Using CHGNet 0.3.0 in the chgnet package, we obtain the density and mean nearest-neighbour distance of 15 crystals that contain potassium. The table below lists the results. The formula fixes the mean atomic mass, so this column does not depend on the calculations.

```
crystal	density (g/cm³)	mean atomic mass (u)	mean nearest-neighbour distance (Å)
KTaO3 (cubic perovskite)	6.808	53.61	2.181
K2La2Hf3O10 (I4/mmm)	6.731	61.85	2.168
K2La2Ti3O10 (I4/mmm)	4.768	38.80	2.083
K2AuWF6 (Fm-3m)	4.130	57.30	2.388
K2NaAlF6 (Fm-3m)	2.862	24.22	2.101
KTaSe3 (cubic perovskite)	5.542	91.39	2.791
KHf2FeO6 (Amm2)	6.455	54.79	2.075
KLaTiO4 (P4/nmm)	4.720	41.41	2.129
KInPd (half-Heusler)	5.089	86.78	3.022
KMnBi (P4/nmm)	5.075	101.01	3.135
KNa3H4 (Pm-3m)	1.484	14.01	2.503
KBr (rock salt)	2.602	59.50	3.361
KCl (rock salt)	1.908	37.27	3.189
K3ScV2O8 (P-3m1)	2.878	28.01	1.980
KAu2 (P6_3/mmc)	9.554	144.35	3.069
```

The density is highest for KAu2, at 9.554 g/cm³, and lowest for KNa3H4, at 1.484 g/cm³. The density and the mean atomic mass largely go together: a higher density usually comes with a higher mean atomic mass. The tendency does not hold for KTaO3 and KMnBi. With 6.808 g/cm³ against 5.075 g/cm³, KTaO3 has the higher density, yet its mean atomic mass is lower: 53.61 u against 101.01 u. The lower density of KMnBi compared with KTaO3 comes entirely from volume. Each atom of KMnBi occupies 33.0 Å³, each atom of KTaO3 only 13.1 Å³, and this outweighs the heavier atoms of KMnBi.